# Calculated defect formation energy, outward shift of the neighbours and maximum shift of a host atom of point defects in crystals that contain titanium

Below are the defect formation energy, outward shift of the neighbours and maximum shift of a host atom of 12 point defects in crystals that contain titanium, all calculated in VASP 6.6.1 at the r2SCAN level.

\begin{tabular}{lrrrrr}
\hline
crystal & crystal structure & defect & defect formation energy (eV) & mean outward shift of neighbours (Å) & max. shift of a host atom (Å) \\
\hline
Ti4Nb3Al9 & P4/mmm & Al vacancy (next to 8 Al and 4 Ti), cell of 31 atoms & 1.359 & 0.00 & 0.054 \\
TiZn & CsCl type & Ti-on-Zn antisite, cell of 32 atoms & 1.245 & 0.04 & 0.064 \\
Hf2TiC3 & P-3m1 & Ti vacancy, cell of 23 atoms & 9.552 & 0.09 & 0.094 \\
Ti4MoN5 & C2/m & Ti vacancy (site 2 of 2), cell of 29 atoms & 2.620 & 0.06 & 0.114 \\
TiTaSi4 & P2\_1/m & Si vacancy (site 4 of 4), cell of 23 atoms & 0.288 & -0.02 & 0.127 \\
ZrTiNO & R3m & Ti vacancy, cell of 27 atoms & 0.690 & 0.14 & 0.190 \\
Zr2TiPtSi4 & Pm & Pt-on-Si antisite (next to 2 Pt, 3 Si, 1 Ti and 4 Zr), cell of 32 atoms & -0.887 & 0.05 & 0.198 \\
TiPtSi & Pnma & Si-on-Ti antisite, cell of 24 atoms & 4.154 & 0.01 & 0.213 \\
TiWN2 & P3m1 & W vacancy (site 2 of 2), cell of 31 atoms & 1.075 & 0.09 & 0.283 \\
Zr2HfTiO8 & I-42m & Zr vacancy, cell of 23 atoms & 17.576 & 0.21 & 0.309 \\
ZrHf2TiO8 & P-42m & Hf vacancy, cell of 23 atoms & 17.826 & 0.28 & 0.336 \\
HfTi4Pb5O15 & Cm & Ti vacancy (site 2 of 4), cell of 24 atoms & 12.380 & 0.27 & 1.309 \\
\hline
\end{tabular}

At the extremes of outward shift of the neighbours stand the Hf vacancy in ZrHf2TiO8 with 0.28 Å and the Si vacancy in TiTaSi4 with -0.02 Å. In most pairs of crystals, the one with the larger maximum shift of a host atom also has the larger outward shift of the neighbours. The Si-on-Ti antisite in TiPtSi goes against this: its maximum shift of a host atom is larger than that of the Ti vacancy in Hf2TiC3 (0.213 Å against 0.094 Å), yet its outward shift of the neighbours is smaller (0.01 Å against 0.09 Å). A further exception concerns the Si vacancy in TiTaSi4 and the Ti-on-Zn antisite in TiZn. Although the maximum shift of a host atom of the Si vacancy in TiTaSi4 is larger (0.127 Å against 0.064 Å), its outward shift of the neighbours is smaller (-0.02 Å against 0.04 Å). Averaged over the 4 crystals that contain oxygen, the outward shift of the neighbours is 0.23 Å, against 0.04 Å for the remainder. Defect energies are for neutral defects, with atoms exchanged with the pure elements.